Here we collect calculated values of the gap between filled and empty levels and maximum atomic spin moment for 8 point defects in crystals that contain oxygen. Every value comes from r2SCAN calculations run in VASP.

| crystal | crystal structure | defect | gap between filled and empty levels (eV) | max. spin moment of an atom (μB) |
|---|---|---|---|---|
| YAlO3 | R32 | 2.38% N | 1.515 | 0.5 |
| Li2O | Pnma | 6.25% P | 0.941 | 0.3 |
| La2Si2O7 | P2_1/m | 25% Bi | 0.701 | 0.3 |
| NbVMoO8 | Cm | 6.25% F | 0.587 | 0.9 |
| Y2TaNbO8 | C2 | Nb-on-Y antisite (site 2 of 2), cell of 24 atoms | 0.371 | 1.4 |
| Cr2CoO4 | spinel | In-doped, cell of 28 atoms | 0.000 | 2.9 |
| ZrHf3O8 | P-42m | In-doped, cell of 48 atoms | 0.000 | 0.0 |
| Sr3Ti2O7 | I4/mmm | In-doped, cell of 48 atoms | 0.000 | 0.1 |

In this table there is no clear relation between the maximum atomic spin moment and the gap between filled and empty levels.